**Density and formation energy of crystals that contain oxygen**

We calculated the density and formation energy of 8 crystals that contain oxygen with MACE-MPA-0+D3(BJ), using MACE 0.3.16. The results are shown in the table below.

```
crystal,structure,density (g/cm³),formation energy (eV/atom)
TaNbTl2O6,P4/mmm,9.5,-2.26
ZrTi2Pb3O9,P4/mmm,8.0,-2.51
LuYIn2O6,I-42m,7.4,-2.46
MgZn3O4,Pm-3m,6.0,-1.86
SiO2,fluorite,4.2,-1.95
SnO2,P6_222,3.7,-1.44
SiGeO4,C2/c,3.0,-2.35
SiO2,P3_221,2.6,-3.00
```

The formation energy spans a range from -3.00 eV/atom for SiO2 (P3_221) up to -1.44 eV/atom for SnO2. These are the lowest and highest values in the table. In this table, the formation energy and the density do not seem to be related in any clear way.